**Calculated band gap and electron affinity of films with (111) faces**

For this screening we calculated the band gap and electron affinity of 9 films with (111) faces using HSE06 as implemented in VASP, and the results are collected in the table. Before these calculations, all structures had been relaxed with PBE.

| crystal | crystal structure | film | band gap (eV) | electron affinity (eV) |
|---|---|---|---|---|
| MgTe2(111) | Pa-3 | 12.3 Å | 1.4 | 4.68 |
| Si(111) | diamond | 12.6 Å, H-capped | 1.7 | 3.50 |
| Cu2O(111) | Pn-3m | 7.5 Å | 1.9 | 3.87 |
| SrH2(111) | – | 10 Å, H at the surface | 2.6 | 2.17 |
| Sr3H4Br2(111) | – | 10 Å, Br at the surface | 3.0 | 4.32 |
| Cs2TeCl6(111) | Fm-3m | 6.2 Å | 3.7 | 3.01 |
| PbF2(111) | fluorite | 13.8 Å | 5.7 | 1.97 |
| Sr3Cl2F4(111) | – | 10 Å, Cl at the surface | 6.8 | 2.81 |
| BaF2(111) | fluorite | 14.5 Å | 7.8 | 0.98 |

On the whole, the band gap and the electron affinity run against each other: where the band gap is larger, the electron affinity tends to be smaller. Not every crystal fits, though. Sr3H4Br2(111) has a band gap of 3.0 eV against 1.7 eV for Si(111), but its electron affinity, at 4.32 eV, is larger than the 3.50 eV of Si(111).

Cs2TeCl6(111) and SrH2(111) break the pattern as well: Cs2TeCl6(111) has the larger band gap (3.7 eV against 2.6 eV), yet its electron affinity is larger than that of SrH2(111) (3.01 eV against 2.17 eV). Averaged over the 3 crystals that contain fluorine, the band gap is 6.8 eV. For the others it is 2.4 eV. The largest band gap belongs to BaF2(111) and the smallest band gap to MgTe2(111), with 7.8 eV and 1.4 eV respectively.